Lattice parameter c and elastic constant C13: values for crystals of space group P4/nmm

This table collects calculated lattice parameter c and elastic constant C13 for 6 crystals of space group P4/nmm. All values come from SevenNet-0+D3(BJ) calculations carried out in SevenNet 0.13.0.

```
crystal  c (Å)  C13 (GPa)
RbKS     8.357       10.4
LaZnSbO  9.361       46.9
CsRbS    8.816        9.8
LaZnPO   8.731       54.4
SrZnNF   8.445       40.5
LiInO2   8.486       84.6
```

The values give no sign of a systematic link between the lattice parameter c and the elastic constant C13. The elastic constant C13 ranges from 9.8 GPa for CsRbS to 84.6 GPa for LiInO2.